**Densities of states near the Fermi level for a set of crystals that contain iodine**

The densities of states near the Fermi level given here for 6 crystals that contain iodine are calculated values, obtained with LDA in CP2K. Relaxation of the crystal structures had been carried out with PBE before these calculations. No calculation is involved in the mean atomic mass, which is given by the formula of each crystal.

\begin{tabular}{lrr}
\hline
crystal & DOS within 0.2 eV of the Fermi level (states/eV per atom) & mean atomic mass (u) \\
\hline
Cr2PI (Amm2) & 0.667 & 65.47 \\
ZnNiIN (R3m) & 0.539 & 66.25 \\
ZnCuIN (R3m) & 0.849 & 67.46 \\
Ni2PI (Cm) & 0.670 & 68.81 \\
V2SeI2O (P4mm) & 0.992 & 75.11 \\
Co2SeI2O (P4mm) & 0.944 & 77.77 \\
\hline
\end{tabular}

As a rule, crystals whose density of states near the Fermi level is higher also have a higher mean atomic mass. The tendency is not followed by Cr2PI and ZnNiIN. Although the density of states near the Fermi level of Cr2PI is higher (0.667 states/eV per atom against 0.539 states/eV per atom), its mean atomic mass is lower than that of ZnNiIN (65.47 u against 66.25 u). Among the crystals listed, V2SeI2O has the highest density of states near the Fermi level, at 0.992 states/eV per atom, and ZnNiIN the lowest, at 0.539 states/eV per atom.